### Work function and density of states near the Fermi level in films that contain molybdenum

This entry collects work function and density of states near the Fermi level for 10 films that contain molybdenum. None of the values is measured: I calculated all of them in VASP with r2SCAN+rVV10. Before these calculations I relaxed the crystal structures with a different method, PBE.

| crystal | crystal structure | film | work function (eV) | DOS within 0.2 eV of the Fermi level (states/eV per atom) |
|---|---|---|---|---|
| MoN(10-10) | P6_3/mmc | 9.9 Å | 4.9 | 0.48 |
| TiMoN2(11-20) | P-6m2 | 8.6 Å | 4.2 | 0.51 |
| NbMoAs4(100) | C2/m | 12.6 Å | 4.9 | 0.42 |
| IrMo(100) | Pmma | 8.9 Å | 4.9 | 0.84 |
| TiMo2(010) | Fmmm | 9.1 Å | 4.7 | 0.99 |
| WMo(010) | Cmmm | 11.2 Å | 4.7 | 0.66 |
| Nb3Mo4(001) | C2/m | 21.3 Å | 3.7 | 0.69 |
| AlMo3(010) | Immm | 6.6 Å | 4.9 | 0.82 |
| Al4RuMo(100) | Cmmm | 6.8 Å | 4.5 | 0.71 |
| RuMoP(10-10) | P-62m | 10.5 Å | 4.1 | 0.85 |

In this table the density of states near the Fermi level and the work function show no clear relation.